For 8 films that contain nickel, we calculated the mean nearest-neighbour distance, work function and surface energy. The calculations used r2SCAN+rVV10 and were carried out in the unnamed plane-wave code.

<table>
<tr><th>crystal</th><th>crystal structure</th><th>film</th><th>mean nearest-neighbour distance (Å)</th><th>work function (eV)</th><th>surface energy (J/m²)</th></tr>
<tr><td>NiIrSn4(101)</td><td>P4/mmm</td><td>7.2 Å</td><td>2.67</td><td>4.37</td><td>0.9</td></tr>
<tr><td>NiSb2(010)</td><td>Pnnm</td><td>12.5 Å</td><td>2.50</td><td>4.71</td><td>1.1</td></tr>
<tr><td>NiGe(100)</td><td>Pnma</td><td>10.6 Å</td><td>2.34</td><td>4.82</td><td>2.2</td></tr>
<tr><td>NiRuSi4(101)</td><td>P4/mmm</td><td>6.4 Å</td><td>2.30</td><td>5.17</td><td>1.4</td></tr>
<tr><td>NiPtSi2(010)</td><td>Pmc2_1</td><td>5.8 Å</td><td>2.30</td><td>4.81</td><td>2.4</td></tr>
<tr><td>Co2NiSi6(11-20)</td><td>P-3m1</td><td>7.5 Å</td><td>2.29</td><td>5.14</td><td>2.1</td></tr>
<tr><td>Ni2SiGe(010)</td><td>Pmc2_1</td><td>16.9 Å</td><td>2.28</td><td>4.44</td><td>2.5</td></tr>
<tr><td>BeNi(110)</td><td>CsCl type</td><td>7.3 Å</td><td>2.21</td><td>5.24</td><td>2.8</td></tr>
</table>

Crystals with a higher surface energy tend to have a smaller mean nearest-neighbour distance. NiGe(100) and NiRuSi4(101) break the pattern. The surface energy of NiGe(100), 2.2 J/m², is higher than the 1.4 J/m² of NiRuSi4(101). Even so, its mean nearest-neighbour distance is larger: 2.34 Å against 2.30 Å. The surface energy is highest for BeNi(110) (2.8 J/m²) and lowest for NiIrSn4(101) (0.9 J/m²).